For 14 point defects in crystals that contain germanium, the defect formation energy and outward shift of the neighbours were calculated with PBEsol using GPAW 26.7.0, and the results are given below.

```
crystal    crystal structure                                                                                                defect  defect formation energy (eV)  mean outward shift of neighbours (Å)
Si5Ge2C3                  C2                                                            Si vacancy (site 2 of 3), cell of 29 atoms                         3.663                                  0.62
Ge2Se3S                    –                                                     Se vacancy (site 1 of 3), sheet, cell of 35 atoms                         0.205                                  0.28
MgZnGe2O6                 R3                                                     Zn-on-Ge antisite (site 2 of 2), cell of 40 atoms                         4.494                                  0.09
BeGeAsP                  R3m                                                                   As-on-Ge antisite, cell of 28 atoms                         1.008                                  0.06
GeSeS             I2_12_12_1                                                                    Se-on-S antisite, cell of 36 atoms                         0.189                                  0.04
MnAlGe                P4/nmm                                                                   Al-on-Mn antisite, cell of 24 atoms                         0.885                                  0.04
SiGe                   I-4m2  Si-on-Ge antisite (next to 2 Ge and 2 Si), −0.8% biaxial strain in the (001) plane, cell of 30 atoms                        -0.060                                 -0.04
SiGe7                   Cmm2              Si-on-Ge antisite (site 2 of 4), −1% biaxial strain in the (110) plane, cell of 32 atoms                         0.045                                 -0.04
GeS                      R3m                                                                    Ge-on-S antisite, cell of 32 atoms                         1.114                                 -0.05
Ta5Ge3                I4/mcm                                                           Ta vacancy (11-fold site), cell of 31 atoms                         2.366                                 -0.05
W4Si5Ge3                  Pm                                                             W vacancy (site 4 of 4), cell of 23 atoms                         2.316                                 -0.05
Ge3N4                   P31c                                                             N vacancy (site 2 of 4), cell of 27 atoms                         2.835                                 -0.10
Si2Ge3                  R-3m                                                           Ge vacancy (next to 4 Si), cell of 29 atoms                         3.265                                 -0.37
Ge5Sn                     Cm                                                            Sn vacancy (site 1 of 2), cell of 35 atoms                         2.280                                 -0.51
```

At 0.62 Å, the Si vacancy in Si5Ge2C3 showed the largest outward shift of the neighbours of the table. The Sn vacancy in Ge5Sn showed the smallest outward shift of the neighbours, at -0.51 Å. In these results, defect formation energy and outward shift of the neighbours did not appear to be related in any clear way. A similar defect formation energy did not mean a similar outward shift of the neighbours: the W vacancy in W4Si5Ge3 and the Sn vacancy in Ge5Sn had 2.316 eV and 2.280 eV, yet -0.05 Å and -0.51 Å.

All defects were treated as neutral. Their energies referred to atoms exchanged with the pure elements.